We calculated the effective electron mass and formation energy of 9 crystals of space group Pmc2_1 that contain oxygen with PBEsol, using VASP 6.6.1. The results are listed below.

| crystal | electron mass (mₑ) | formation energy (eV/atom) |
|---|---|---|
| TaVO5 | 1.63 | -2.55 |
| HfTiO4 | 1.55 | -3.27 |
| SrSc2HfO6 | 1.32 | -3.47 |
| BaSc2HfO6 | 1.28 | -3.41 |
| HgSiH2O4 | 0.31 | -1.42 |
| MgAlNO | 0.29 | -2.04 |
| ZnCdSiO4 | 0.23 | -1.84 |
| ZnCdGeO4 | 0.17 | -1.47 |
| ZnCdSnO4 | 0.15 | -1.45 |

- The formation energy and the effective electron mass tend to move in opposite directions: a higher formation energy usually comes with a smaller effective electron mass.
- The tendency does not hold for TaVO5 and SrSc2HfO6. Although TaVO5 has a higher formation energy (-2.55 eV/atom against -3.47 eV/atom), its effective electron mass of 1.63 mₑ is larger than the 1.32 mₑ of SrSc2HfO6.
- The mean effective electron mass is 1.38 mₑ among the 3 crystals that contain hafnium and 0.46 mₑ among the rest.